Below are calculated maximum atomic spin moment and maximum gap near the Fermi level for 11 point defects in crystals that contain oxygen. The method throughout is r2SCAN, and the code is Quantum ESPRESSO. The crystal structures were relaxed beforehand with PBEsol, not with the method used for these values.

```
crystal  crystal structure                                                               defect  max. spin moment of an atom (μB)  max. gap near the Fermi level (eV)
Sr6HfO8              Fm-3m                                                             12.5% Br                             0.022                                1.57
TiO2              I4_1/amd                      25% V, +0.75% biaxial strain in the (001) plane                             0.762                                1.51
NaHO                P2_1/m                      25% F, +0.75% biaxial strain in the (010) plane                             0.364                                2.09
MgZnO2                  P2                                           Cu-doped, cell of 32 atoms                             0.600                                1.37
TiSi2O6               C222                                                              16.7% N                             0.545                                1.99
Sc2SO2            P6_3/mmc                                                               25% Ti                             0.694                                1.50
LaTaO4              Cmc2_1                                           Mo-doped, cell of 24 atoms                             0.425                                2.06
KYSO                  Pmm2                                    Y-on-K antisite, cell of 32 atoms                             0.002                                1.45
TiSiN2O                 Cc                                                             16.7% Cl                             0.376                                2.52
MgZn3O4               Pmm2  Mg vacancy, −1% biaxial strain in the (001) plane, cell of 31 atoms                             0.286                                1.72
SiO2                P3_221                                                              16.7% B                             0.226                                5.97
```

We see no clear connection between the maximum gap near the Fermi level and the maximum atomic spin moment in these crystals. The 3 crystals that contain silicon have a mean maximum gap near the Fermi level of 3.49 eV. The others average 1.66 eV.